# Calculated density and effective electron mass of crystals that contain titanium

For 13 crystals that contain titanium, the density and effective electron mass below were calculated with PBE in GPAW 26.7.0. The mean atomic mass is not a calculated result. It follows from the formula.

| crystal | density (g/cm³) | electron mass (mₑ) | mean atomic mass (u) |
|---|---|---|---|
| Mg2ZrTiO6 (P4/mmm) | 3.760 | 0.276 | 28.37 |
| Ti2Ge3SnO9 (P4/mmm) | 5.217 | 0.296 | 38.42 |
| TiSnPb2O6 (P4/mmm) | 8.496 | 0.300 | 67.70 |
| HfTiC2 (P6_3mc) | 7.342 | 0.383 | 62.59 |
| BaTiH2S2 (Pmm2) | 4.506 | 0.535 | 41.89 |
| BaSrTi2O6 (P4/mmm) | 5.462 | 0.594 | 41.67 |
| Sr2ZrTiO6 (Amm2) | 5.098 | 0.694 | 41.03 |
| TiNiSn (half-Heusler) | 7.133 | 0.786 | 75.09 |
| CaTiO3 (Amm2) | 3.761 | 0.803 | 27.19 |
| Ba2SrTi4PbO12 (Cm) | 6.061 | 0.844 | 47.65 |
| BaTi3Pb2O9 (P3m1) | 7.096 | 1.565 | 55.95 |
| Zr3TiO8 (I-42m) | 5.538 | 2.757 | 37.46 |
| HfTiSi2O8 (I-4m2) | 5.350 | 3.512 | 34.21 |

As a tendency, the density is higher where the mean atomic mass is higher. The tendency does not hold for BaTiH2S2 against Zr3TiO8. With a mean atomic mass of 41.89 u against 37.46 u, BaTiH2S2 still has a density of 4.506 g/cm³, which is lower than the 5.538 g/cm³ of Zr3TiO8. Compare the volumes per atom: 15.437 Å³ for BaTiH2S2, 11.232 Å³ for Zr3TiO8. The extra room taken by each atom explains why BaTiH2S2 is less dense despite its heavier atoms. The mean density is 7.218 g/cm³ among the 3 crystals that contain lead and 5.317 g/cm³ among the rest.